Films that contain oxygen: calculated band gap and electron affinity

For 13 films that contain oxygen, the table reports band gap and electron affinity. All entries come from PBE calculations run in CP2K 2026.2. Prior to these calculations, PBEsol was used to relax the structures.

| crystal | crystal structure | film | band gap (eV) | electron affinity (eV) |
|---|---|---|---|---|
| SrCa3O4(11-20) | R-3m | 8.6 Å | 2.026 | 1.3 |
| RbTlO(100) | P4/nmm | 5.1 Å | 1.278 | 2.3 |
| Li2ScInO4(100) | I-4m2 | 6.4 Å | 2.613 | 2.7 |
| AlGaO3(0001) | R-3 | 17.7 Å | 3.827 | 2.8 |
| ZrSeO(001) | P2_13 | 11.6 Å | 1.472 | 3.0 |
| HfTiO4(010) | P2_1/m | 3.8 Å | 4.163 | 3.4 |
| MgZnO2(11-20) | R3m | 9.7 Å | 1.935 | 3.6 |
| ZrO2(100) | – | 10 Å, O at the surface | 3.606 | 3.8 |
| Mg2SnO4(010) | Pbam | 9.8 Å | 2.967 | 3.8 |
| AlGaCu2O4(001) | Pnnm | 4.4 Å | 0.787 | 3.8 |
| ScNbO4(100) | Pmn2_1 | 10.2 Å | 2.552 | 4.3 |
| Bi2Se2O(100) | P4/nmm | 8.1 Å | 0.783 | 4.5 |
| BaTaSbO6(11-20) | P312 | 8.1 Å | 2.379 | 5.0 |

Among all entries, HfTiO4(010) shows the largest band gap (4.163 eV) and Bi2Se2O(100) the smallest (0.783 eV). No clear relation between electron affinity and band gap appears in this table.